I calculated the mean nearest-neighbour distance and elastic constant C12 of 9 crystals that contain selenium with PBEsol in VASP and list the results in the table below.

| crystal | structure | mean nearest-neighbour distance (Å) | C12 (GPa) |
|---|---|---|---|
| Hg4Se3S | P-43m | 2.600 | 48.41 |
| ZnSe | P4_2/mnm | 2.421 | 51.49 |
| Cd2TeSe | P3m1 | 2.683 | 38.25 |
| Bi4Te2Se | R-3m | 3.059 | 23.65 |
| MgCd2SeS2 | P3m1 | 2.521 | 45.07 |
| Hg4Se3S | P-4m2 | 2.623 | 33.49 |
| CsKZnSe2 | P-4m2 | 2.908 | 28.80 |
| Mg3SeO6 | R-3 | 1.878 | 82.44 |
| Rb2ScInSe4 | I-42m | 2.800 | 8.69 |

I find the highest elastic constant C12 for Mg3SeO6 and the lowest for Rb2ScInSe4, at 82.44 GPa and 8.69 GPa respectively. As a rule, though not without exceptions, the crystals with a higher elastic constant C12 are those whose mean nearest-neighbour distance is smaller. Compare Hg4Se3S (P-43m) and MgCd2SeS2. The elastic constant C12 of Hg4Se3S (P-43m) is higher (48.41 GPa against 45.07 GPa), but its mean nearest-neighbour distance is larger (2.600 Å against 2.521 Å), contrary to the tendency.